Computed net spin moment per atom, degree of spin polarisation near the Fermi level and density for crystals of space group Fm-3m

Here are the net spin moment per atom, degree of spin polarisation near the Fermi level and density of 9 crystals of space group Fm-3m. None of these values is taken from experiment: each comes from my own r2SCAN calculation in VASP.

| crystal | net moment per atom (μB) | degree of spin polarisation (%) | density (g/cm³) |
|---|---|---|---|
| Tl2MoCl6 | 0.22 | 100.0 | 5.0 |
| CoCu3 | 0.48 | 33.6 | 8.9 |
| Ba2NbRuO6 | 0.10 | 99.9 | 7.0 |
| Sr2CrSnO6 | 0.20 | 100.0 | 6.0 |
| Ca2CoWO6 | 0.30 | 100.0 | 5.9 |
| ZrCoF6 | 0.38 | 100.0 | 3.4 |
| Sr2TiCrO6 | 0.20 | 100.0 | 5.3 |
| Sr2RuSnO6 | 0.20 | 99.1 | 6.3 |
| TaFe3 | 1.44 | 20.6 | 11.2 |

The degree of spin polarisation near the Fermi level and the density tend to move in opposite directions: where the degree of spin polarisation near the Fermi level is higher, the density is mostly lower. One counterexample is Ba2NbRuO6 compared with Sr2RuSnO6. Its degree of spin polarisation near the Fermi level is higher (99.9 % versus 99.1 %), while its density is higher (7.0 g/cm³ versus 6.3 g/cm³). The density is highest for TaFe3, with 11.2 g/cm³, and lowest for ZrCoF6, with 3.4 g/cm³. The degree of spin polarisation near the Fermi level is nearly the same for Ba2NbRuO6 and ZrCoF6 (99.9 % and 100.0 %), yet their densities differ clearly: 7.0 g/cm³ and 3.4 g/cm³.